This table covers 14 films that contain hafnium. Its columns show the surface energy and mean nearest-neighbour distance. Each value is the result of a calculation with SevenNet-l3i5, done in SevenNet.

```
crystal,crystal structure,film,surface energy (J/m²),mean nearest-neighbour distance (Å)
HfC(110),rock salt,6.6 Å,3.052,2.1881
HfTiCN(11-20),R3m,6.3 Å,2.658,2.0291
HfNbC2(11-20),P-6m2,8.0 Å,2.570,2.1818
HfCo2Si2(100),I4/mmm,5.5 Å,2.186,2.3286
ZrHfN2(010),C2/m,7.9 Å,1.962,2.1696
Hf2TiCN2(010),Imm2,9.0 Å,1.520,2.1612
HfTiCuRu(110),P4mm,6.6 Å,1.505,2.6107
HfTiSi3Ge(100),C2,6.4 Å,1.493,2.6162
Hf4CN(100),Cmmm,7.5 Å,1.423,2.1990
HfN(001),rock salt,13.6 Å,1.401,2.2091
HfTaO4(11-20),R-3m,5.3 Å,1.253,2.0608
HfO2(001),P2_1/c,5.2 Å,1.096,1.9836
HfTiO4(010),P2_1/m,3.6 Å,0.485,1.8721
HfSnS4(110),I4_1/a,4.4 Å,0.201,2.4322
```

HfC(110) has the highest surface energy in the table, at 3.052 J/m². HfSnS4(110) has the lowest, at 0.201 J/m². Knowing the surface energy of a crystal in this table tells you little about its mean nearest-neighbour distance.